# Point defects in crystals that contain arsenic: calculated maximum shift of a host atom and outward shift of the neighbours

Calculations with the unnamed plane-wave code at the PBEsol level supply the maximum shift of a host atom and outward shift of the neighbours of the 16 point defects in crystals that contain arsenic assembled in the table.

| crystal | crystal structure | defect | max. shift of a host atom (Å) | mean outward shift of neighbours (Å) |
|---|---|---|---|---|
| CdSnAs2 | P-4m2 | As-on-Sn antisite, cell of 32 atoms | 0.1 | −0.13 |
| Ba7Ga4As9 | Pmmn | As vacancy (site 5 of 5), cell of 39 atoms | 0.5 | −0.43 |
| AlGa3In2As6 | Cm | In vacancy (site 2 of 2), cell of 35 atoms | 0.5 | −0.39 |
| La2Al2GaAs | Imm2 | La-on-Ga antisite, cell of 30 atoms | 0.4 | −0.04 |
| Al5As2P3 | I-4m2 | Al-on-P antisite (site 1 of 2), cell of 50 atoms | 0.2 | 0.17 |
| ThSc3As4 | Pm-3m | Sc vacancy, cell of 31 atoms | 0.1 | 0.08 |
| Ga2In3As5 | Imm2 | In vacancy (site 1 of 2), cell of 29 atoms | 0.5 | −0.43 |
| In3Sb2As | Imm2 | As-on-Sb antisite, +2.25% biaxial strain in the (001) plane, cell of 30 atoms | 0.1 | −0.14 |
| Ga2SbAs | P-4m2 | Sb vacancy, cell of 31 atoms | 0.8 | −0.35 |
| Ga5AsP4 | Cm | As-on-P antisite (site 3 of 4), cell of 30 atoms | 0.1 | 0.06 |
| LiAuAsCl | Pmmn | As vacancy, cell of 31 atoms | 0.5 | −0.03 |
| Ga3In3SbAs5 | P3m1 | Ga vacancy (site 1 of 3), cell of 35 atoms | 0.4 | −0.18 |
| GaIn3As4 | Cm | As-on-In antisite (site 1 of 3), cell of 32 atoms | 0.1 | −0.03 |
| Al3Ga4As7 | R3m | Ga-on-As antisite (site 6 of 7), cell of 56 atoms | 0.1 | 0.04 |
| CaFe2As2 | I4/mmm | Ca-on-Fe antisite, cell of 25 atoms | 0.3 | 0.26 |
| Ga4In3Sb6As | Cm | In vacancy (site 2 of 3), cell of 27 atoms | 0.7 | −0.46 |

The largest outward shift of the neighbours in the set belongs to the Ca-on-Fe antisite in CaFe2As2 (0.26 Å), and the smallest to the In vacancy in Ga4In3Sb6As (−0.46 Å). In most of these crystals a larger maximum shift of a host atom is matched by a smaller outward shift of the neighbours, although this holds as a tendency rather than a rule. One pair that goes against it is the Ca-on-Fe antisite in CaFe2As2 and the As-on-Sn antisite in CdSnAs2. Although the Ca-on-Fe antisite in CaFe2As2 has the larger maximum shift of a host atom, 0.3 Å compared with 0.1 Å, its outward shift of the neighbours of 0.26 Å is larger than the −0.13 Å of the As-on-Sn antisite in CdSnAs2. The 10 crystals that contain gallium have a mean outward shift of the neighbours of −0.22 Å, compared with 0.04 Å for the remainder.